**Computed density and lattice parameter c of crystals of space group R-3c that contain bromine**

For 8 crystals of space group R-3c that contain bromine, density and lattice parameter c were calculated with PBEsol in VASP. The table sums up what came out.

<table>
<tr><th>crystal</th><th>density (g/cm³)</th><th>c (Å)</th></tr>
<tr><td>K6Br4O</td><td>2.7</td><td>15.68</td></tr>
<tr><td>K2Br3</td><td>3.0</td><td>15.99</td></tr>
<tr><td>Rb6Br4O</td><td>3.5</td><td>16.40</td></tr>
<tr><td>NiBr3</td><td>5.6</td><td>16.44</td></tr>
<tr><td>Li2Br3</td><td>3.8</td><td>16.53</td></tr>
<tr><td>Cs6Br4O</td><td>4.1</td><td>17.22</td></tr>
<tr><td>Cu2Br3</td><td>5.8</td><td>17.56</td></tr>
<tr><td>Au2Br3</td><td>8.4</td><td>18.39</td></tr>
</table>

Au2Br3 comes out on top for lattice parameter c with 18.39 Å, while K6Br4O sits at the bottom with 15.68 Å. Sorting by density mostly sorts by lattice parameter c as well: crystals with a higher density generally show a larger lattice parameter c. NiBr3 and Li2Br3 are a case where it does not hold. NiBr3 has 5.6 g/cm³ for density and Li2Br3 has 3.8 g/cm³, yet the lattice parameter c of NiBr3 is smaller, at 16.44 Å against 16.53 Å. In K6Br4O 15.68 Å, Rb6Br4O 16.40 Å, Cs6Br4O 17.22 Å, where only one element changes down a group, the lattice parameter c increases step by step.